### Crystals that contain nitrogen: minimum direct gaps

Let us work through a set of 9 crystals that contain nitrogen. Their minimum direct gaps were calculated with GPAW at the revPBE level and are listed below. A relaxation with LDA provided the crystal structures for these calculations. The mean atomic mass listed here follows from the formula and does not depend on the calculations.

| crystal | mean atomic mass (u) | minimum direct gap (eV) |
|---|---|---|
| Si3N4 (P6_3/m) | 20.0 | 4.54 |
| Si5GeN8 (I-4) | 23.2 | 4.04 |
| TiSiN2O (Cc) | 24.0 | 2.64 |
| Si2GeN4 (P2_1/m) | 26.4 | 4.07 |
| SiGeN2O (Cc) | 28.9 | 4.17 |
| ZrSiN2O (Cc) | 32.7 | 3.51 |
| Ge3N4 (P6_3/m) | 39.1 | 2.38 |
| HfSiN2O (Cc) | 50.1 | 4.00 |
| Sn3N4 (P6_3/m) | 58.9 | 0.29 |

The minimum direct gap ranges from 0.29 eV for Sn3N4 up to 4.54 eV for Si3N4. As a rule, a higher mean atomic mass tends to come with a smaller minimum direct gap in this table, though not in every case.

A departure from this is found for SiGeN2O and Si5GeN8. Although the mean atomic mass of SiGeN2O is higher (28.9 u versus 23.2 u), its minimum direct gap is larger (4.17 eV versus 4.04 eV). Now follow one element down its group in the periodic table: Si3N4 4.54 eV, Ge3N4 2.38 eV, Sn3N4 0.29 eV. The minimum direct gap falls at each step.